# Results on band gaps for crystals that contain carbon

The table below lists the band gaps of 8 crystals that contain carbon, as calculated with PW91 in Elk 10.4.9. The structures used here were relaxed beforehand with PBEsol. The mean atomic mass is given by the composition and is therefore independent of the calculations reported here.

```
crystal,structure,band gap (eV),mean atomic mass (u)
SiC,P6_3mc,2.26,20.0
TiSiC2,R3m,1.29,25.0
TaSiC2,P6_3mc,0.00,58.3
Nb2C,CdI2 type,0.00,65.9
WC,P6_3mc,0.00,97.9
GePb2C,P-4m2,0.00,124.8
SiSn3C4,P-43m,1.70,54.0
HfC,zinc blende,0.27,95.3
```

Averaged over the 4 crystals that contain silicon, the band gap is 1.31 eV. For the remaining crystals the mean is 0.07 eV. In general, the larger the band gap, the lower the mean atomic mass, with some exceptions. This does not hold for HfC and TaSiC2. The band gap is 0.27 eV for HfC and 0.00 eV for TaSiC2, while the mean atomic mass is 95.3 u and 58.3 u, so the mean atomic mass of HfC is higher. Band gaps calculated with PW91 are usually smaller than measured ones.